### A table of crystals of space group Pm-3 and their lattice parameter a, density of states near the Fermi level and formation energy

For a first look at crystals of space group Pm-3, the table shows the lattice parameter a, density of states near the Fermi level and formation energy of 13 of them, as calculated with PBEsol in Quantum ESPRESSO. You do not need a calculation for the mean atomic mass: it comes straight from the formula.

```
crystal,a (Å),DOS within 0.2 eV of the Fermi level (states/eV per atom),mean atomic mass (u),formation energy (eV/atom)
Nb6GaSn,5.190,1.49,93,-0.202
Nb6GaPb,5.215,1.45,104,-0.057
Ta6AgAu,5.174,1.38,174,0.073
PtIrMo6,4.945,1.21,120,-0.103
Ta6AuPd,5.153,1.20,174,-0.122
CoPtW6,4.933,1.06,170,0.084
V6FeAu,4.700,0.99,70,-0.134
CuPtW6,4.943,0.88,170,0.124
AgPtW6,4.997,0.85,176,0.251
V6FeNi,4.597,0.84,53,-0.197
CuPtMo6,4.906,0.84,104,-0.007
V6FePd,4.670,0.81,58,-0.183
V6FePt,4.675,0.72,70,-0.336
```

As a general tendency, the lattice parameter a is larger where the density of states near the Fermi level is higher. CoPtW6 and AgPtW6 go against this. With 1.06 states/eV per atom, CoPtW6 has the higher density of states near the Fermi level (for AgPtW6 it is 0.85 states/eV per atom), but the lattice parameter a of CoPtW6, 4.933 Å, is smaller than that of AgPtW6, 4.997 Å.

The 4 crystals that contain iron have a mean lattice parameter a of 4.660 Å. For the others, the mean is 5.051 Å. In the series V6FeNi 4.597 Å, V6FePd 4.670 Å, V6FePt 4.675 Å, one element moves down its group step by step, and the lattice parameter a increases with each step. The largest lattice parameter a belongs to Nb6GaPb (5.215 Å), and the smallest to V6FeNi (4.597 Å).